Basal-plane Drude plasma energy and mean nearest-neighbour distance of crystals that contain silver

Here, 12 crystals that contain silver are listed with their basal-plane Drude plasma energy and mean nearest-neighbour distance. Each value was computed with r2SCAN in the unnamed plane-wave code.

```
crystal   structure  basal-plane Drude plasma energy (eV)  mean nearest-neighbour distance (Å)
La2CuAg      P4/mmm                                   4.8                                3.190
CdAg2          R-3m                                   8.1                                2.919
TiTaAg2       P-6m2                                   4.7                                2.839
AlAg       I4_1/amd                                   8.3                                2.830
AgPt       I4_1/amd                                   4.2                                2.813
CuAgSn2        P3m1                                   8.4                                2.749
Al3NiAg2     P4/mmm                                   6.5                                2.632
Al3Cu2Ag     P4/mmm                                   7.4                                2.615
In2Ni3Ag      P-6m2                                   3.8                                2.584
Cu2AgIr        P3m1                                   7.5                                2.584
InCu2Ag       P-6m2                                   8.1                                2.533
YAg2B2C      I4/mmm                                   5.0                                1.959
```

There is no obvious pattern linking the mean nearest-neighbour distance to the basal-plane Drude plasma energy in these data. Compare AlAg and AgPt. Their mean nearest-neighbour distance is almost the same, 2.830 Å and 2.813 Å. Their basal-plane Drude plasma energy is not, with 8.3 eV for AlAg and 4.2 eV for AgPt.